The table below lists the density of states near the Fermi level and degree of spin polarisation near the Fermi level of 9 crystals of space group Pm-3m, calculated at the revPBE level with SIESTA. All calculations were carried out on structures that had been relaxed beforehand using PBE. The mean atomic mass requires no calculation, as it is fixed by the chemical formula.

| crystal | DOS within 0.2 eV of the Fermi level (states/eV per atom) | mean atomic mass (u) | degree of spin polarisation (%) |
|---|---|---|---|
| VNi3N | 1.101 | 48.21 | 16.9 |
| VCo3N | 1.019 | 48.35 | 35.9 |
| Mn3ZnN | 0.911 | 48.84 | 19.7 |
| ZnFe3N | 0.904 | 49.38 | 44.1 |
| Fe3NiN | 0.897 | 48.05 | 70.3 |
| ZnCo3N | 0.891 | 51.24 | 46.5 |
| Fe3PdN | 0.789 | 57.59 | 73.7 |
| Fe3RhN | 0.776 | 56.89 | 53.8 |
| VAl3N | 0.771 | 29.18 | 91.9 |

The density of states near the Fermi level tends to decrease as the degree of spin polarisation near the Fermi level increases, so that crystals whose degree of spin polarisation near the Fermi level is higher mostly show a lower density of states near the Fermi level. For VCo3N and Mn3ZnN the tendency does not hold. With 35.9 %, the degree of spin polarisation near the Fermi level of VCo3N is higher than the 19.7 % of Mn3ZnN, yet its density of states near the Fermi level, 1.019 states/eV per atom, is higher than 0.911 states/eV per atom. Among the crystals in the table, VAl3N has the highest degree of spin polarisation near the Fermi level (91.9 %), whereas VNi3N has the lowest (16.9 %).